# Calculated entropy at 298 K, elastic constant C12, c-axis thermal expansion coefficient at 300 K and maximum zone-centre phonon frequency without LO shift of crystals of space group P-6m2

For 15 crystals of space group P-6m2, the table gives the entropy at 298 K, elastic constant C12, c-axis thermal expansion coefficient at 300 K and maximum zone-centre phonon frequency without LO shift as calculated with PBEsol in VASP.

```
crystal   entropy at 298 K (J/(K·mol of atoms))  C12 (GPa)  c-axis thermal expansion coefficient at 300 K (×10⁻⁶/K)  max. phonon at Γ, no LO shift (cm⁻¹)
SiC                                          10      90.63                                                      1.9                                   887
NbVN2                                        13     207.47                                                      3.7                                   647
Ta2VN3                                       15     202.51                                                      3.8                                   644
SiSn                                         32      37.93                                                      4.7                                   437
ZrWC2                                        18     194.42                                                      5.6                                   744
ZrHfN2                                       19     153.26                                                      6.5                                   656
NiRu3                                        28     196.67                                                      7.5                                   285
Al2NiCu                                      28      91.60                                                      7.7                                   351
Al3Rh                                        27      77.87                                                      8.2                                   351
NiIr3                                        35     229.16                                                      9.6                                   261
RbSrCO3F                                     28      34.02                                                      9.6                                  1434
Al3Ni                                        27      84.99                                                     10.2                                   354
Al2CuIr                                      31      94.00                                                     10.3                                   352
Au2SnBi                                      52      81.46                                                     10.4                                   156
BaLiAs                                       36      22.47                                                     18.5                                   358
```

The entropy at 298 K and the c-axis thermal expansion coefficient at 300 K follow a common tendency, with a higher entropy at 298 K generally going with a larger c-axis thermal expansion coefficient at 300 K. SiSn departs from this trend: its entropy at 298 K is higher than that of Al3Ni (32 J/(K·mol of atoms) against 27 J/(K·mol of atoms)), yet its c-axis thermal expansion coefficient at 300 K is smaller (4.7 ×10⁻⁶/K against 10.2 ×10⁻⁶/K). The c-axis thermal expansion coefficient at 300 K ranges from 1.9 ×10⁻⁶/K for SiC to 18.5 ×10⁻⁶/K for BaLiAs. Separating the 3 crystals that contain nitrogen from the rest gives mean values of c-axis thermal expansion coefficient at 300 K of 4.7 ×10⁻⁶/K and 8.7 ×10⁻⁶/K, respectively.